Using CP2K 2026.2 with PBE, I obtained band gap, ionisation energy and in-plane Young's modulus for 6 sheets that contain carbon. These are listed in the table.

```
crystal,band gap (eV),ionisation energy (eV),in-plane Young's modulus (N/m)
GeC,2.09,4.9,141.56
GeSnC2,1.73,4.7,116.13
Ge3SnC4,2.06,4.8,127.25
SnC,1.16,4.6,99.18
Si5C3,1.43,4.9,126.64
GeSn3C4,1.35,4.6,106.92
```

Crystals with a higher ionisation energy mostly have a higher in-plane Young's modulus as well. An exception is Si5C3: its ionisation energy (4.9 eV) is higher than that of Ge3SnC4 (4.8 eV), yet its in-plane Young's modulus (126.64 N/m) is lower than that of Ge3SnC4 (127.25 N/m).